### Record of minimum optical phonon frequency and product of resistivity and mean free path for crystals of space group P-3m1

Runs in VASP with PBE gave the minimum optical phonon frequency and product of resistivity and mean free path of the 7 crystals of space group P-3m1 listed in the table.

```json
[
  {"crystal": "In3Pt2", "min. optical phonon at Γ (cm⁻¹)": 62, "resistivity × mean free path (×10⁻¹⁶ Ω m²)": 18.52},
  {"crystal": "Ga3Pt2", "min. optical phonon at Γ (cm⁻¹)": 78, "resistivity × mean free path (×10⁻¹⁶ Ω m²)": 18.06},
  {"crystal": "SrAl2Ga2", "min. optical phonon at Γ (cm⁻¹)": 96, "resistivity × mean free path (×10⁻¹⁶ Ω m²)": 16.18},
  {"crystal": "Al3Pt2", "min. optical phonon at Γ (cm⁻¹)": 104, "resistivity × mean free path (×10⁻¹⁶ Ω m²)": 17.14},
  {"crystal": "In3Ni2", "min. optical phonon at Γ (cm⁻¹)": 106, "resistivity × mean free path (×10⁻¹⁶ Ω m²)": 14.61},
  {"crystal": "TaW2", "min. optical phonon at Γ (cm⁻¹)": 147, "resistivity × mean free path (×10⁻¹⁶ Ω m²)": 8.90},
  {"crystal": "Ti3CN2", "min. optical phonon at Γ (cm⁻¹)": 168, "resistivity × mean free path (×10⁻¹⁶ Ω m²)": 7.75}
]
```

The highest minimum optical phonon frequency in the table was found for Ti3CN2, at 168 cm⁻¹. The lowest minimum optical phonon frequency was that of In3Pt2, at 62 cm⁻¹. A larger product of resistivity and mean free path tended to go with a lower minimum optical phonon frequency in this table.

One case ran the other way: Al3Pt2, with the larger product of resistivity and mean free path (17.14 ×10⁻¹⁶ Ω m² against 16.18 ×10⁻¹⁶ Ω m² for SrAl2Ga2), had a minimum optical phonon frequency of 104 cm⁻¹, higher than the 96 cm⁻¹ of SrAl2Ga2. Series: Al3Pt2 104 cm⁻¹, Ga3Pt2 78 cm⁻¹, In3Pt2 62 cm⁻¹. Down the group, the minimum optical phonon frequency fell at each step. Averaged over the 3 crystals that contain platinum, the minimum optical phonon frequency was 81 cm⁻¹, against 129 cm⁻¹ for the rest.